## Densities of states near the Fermi level of crystals that contain oxygen

We calculate the densities of states near the Fermi level of 8 crystals that contain oxygen with PBE, using CP2K 2026.2, and collect the results in the table below. We relax the crystal structures with PBE+D3(BJ) before these calculations. The mean atomic mass is not a calculated result. It follows from the formula.

| crystal | structure | DOS within 0.2 eV of the Fermi level (states/eV per atom) | mean atomic mass (u) |
|---|---|---|---|
| InAuO2 | P3m1 | 0.52 | 85.9 |
| AuO2 | Cmcm | 0.77 | 76.3 |
| TaNbS2O2 | Cm | 0.43 | 61.7 |
| NbWO4 | Cm | 0.34 | 56.8 |
| TiMoSe2O2 | P-6m2 | 0.61 | 55.6 |
| AgO2 | Cmcm | 0.69 | 46.6 |
| CuO2 | Cmcm | 0.73 | 31.8 |
| NiO2 | Cmcm | 0.59 | 30.2 |

Across the table, mean atomic mass and density of states near the Fermi level vary without a clear pattern between them. The steps down the group in CuO2 0.73 states/eV per atom, AgO2 0.69 states/eV per atom, AuO2 0.77 states/eV per atom do not move the density of states near the Fermi level in one direction throughout.